The mean nearest-neighbour distance and surface energy of films that contain indium

This table brings together 12 films that contain indium and their mean nearest-neighbour distance and surface energy. The numbers come from PET-MAD-S 1.6 calculations run in UPET 0.3.1.

| crystal | crystal structure | film | mean nearest-neighbour distance (Å) | surface energy (J/m²) |
|---|---|---|---|---|
| InBi(110) | zinc blende | 14.5 Å | 2.9143 | 0.360 |
| In2SbAs(11-20) | R3m | 8.9 Å | 2.6760 | 0.476 |
| InAs(10-10) | wurtzite | 7.5 Å | 2.5950 | 0.494 |
| In5As3P2(11-20) | R3m | 4.2 Å | 2.5389 | 0.523 |
| In2Ag(101) | I4/mcm | 6.7 Å | 2.8522 | 0.577 |
| AlIn3As4(010) | Cm | 10.5 Å | 2.5366 | 0.621 |
| MgAl2InSi2(100) | Pmn2_1 | 6.0 Å | 2.6387 | 0.737 |
| In2O3(10-11) | R-3c | 6.9 Å | 2.0973 | 1.112 |
| Sc2InN3(010) | Immm | 9.1 Å | 2.2229 | 1.213 |
| InN(110) | zinc blende | 3.5 Å | 2.0423 | 1.269 |
| YAl2InN4(11-20) | R3m | 7.8 Å | 2.0403 | 1.826 |
| Sc3InN4(11-20) | R-3m | 8.0 Å | 2.1438 | 2.720 |

Looking down the surface energy column, the largest value belongs to Sc3InN4(11-20) (2.720 J/m²) and the smallest to InBi(110) (0.360 J/m²). The surface energy and the mean nearest-neighbour distance mostly pull in opposite directions here: a higher surface energy usually comes with a smaller mean nearest-neighbour distance. Not every crystal fits, though. In2Ag(101) has a higher surface energy than InAs(10-10) (0.577 J/m² against 0.494 J/m²), yet a larger mean nearest-neighbour distance (2.8522 Å against 2.5950 Å). MgAl2InSi2(100) and In5As3P2(11-20) also go against the trend: MgAl2InSi2(100) has the higher surface energy (0.737 J/m² against 0.523 J/m²), yet its mean nearest-neighbour distance of 2.6387 Å is larger than the 2.5389 Å of In5As3P2(11-20). The mean surface energy is 1.757 J/m² among the 4 crystals that contain nitrogen, compared with 0.613 J/m² among the rest.